Here we report the elastic constant C13, minimum optical phonon frequency, volume per atom and maximum zone-centre phonon frequency without LO shift for 16 crystals that contain copper, all calculated with PET-OMat-S using UPET.

```
crystal      structure  C13 (GPa)  min. optical phonon at Γ (cm⁻¹)  volume per atom (Å³)  max. phonon at Γ, no LO shift (cm⁻¹)
AlNiCu2         P4/mmm        122                            166.0                  11.9                                 306.7
TiAl5Cu         P4/mmm         83                            141.0                  16.0                                 335.6
Nb2Cu3          I4/mmm        142                            122.7                  14.7                                 214.7
TiCuAgW           P4mm        112                            110.3                  15.6                                 234.0
Co2Cu2SbAs        P4mm         84                             99.1                  14.4                                 257.3
Mn2Cu2SbAs        P4mm         66                             93.4                  15.0                                 268.8
TiAl2Cu            R3m         48                             86.5                  15.3                                 334.1
Nb2Cu3Ag          R-3m        111                             80.2                  15.0                                 322.8
Al3Cu2Pt        P4/mmm        118                             80.2                  13.9                                 341.2
CdCuS2           P-4m2         60                             70.3                  21.6                                 281.3
In4NiCu         P4/mmm         41                             67.2                  20.8                                 175.1
CrCuTe2          P-3m1         53                             58.0                  21.6                                 184.2
Ca2GaCuSe4       I-42m         36                             51.6                  28.7                                 230.0
In4CuAg           I422         49                             43.7                  21.9                                 161.8
Mg2Cu4Te3S3       P3m1         43                             19.1                  23.3                                 363.4
CuIr2           P4/mmm        199                            -75.6                  15.5                                 294.1
```

- The volume per atom and the elastic constant C13 tend to move in opposite directions: a larger volume per atom usually comes with a lower elastic constant C13.
- The tendency does not hold for CuIr2 and Co2Cu2SbAs. Although CuIr2 has a larger volume per atom (15.5 Å³, against 14.4 Å³ for Co2Cu2SbAs), its elastic constant C13 of 199 GPa is higher than the 84 GPa of Co2Cu2SbAs.
- Ca2GaCuSe4 shows the lowest elastic constant C13 (36 GPa), while CuIr2 shows the highest (199 GPa).
- TiCuAgW and CuIr2 match closely in volume per atom (15.6 Å³ against 15.5 Å³) and still differ clearly in elastic constant C13 (112 GPa against 199 GPa).

A negative value in the phonon table marks an imaginary frequency, and an imaginary frequency shows that the structure is not stable in this form.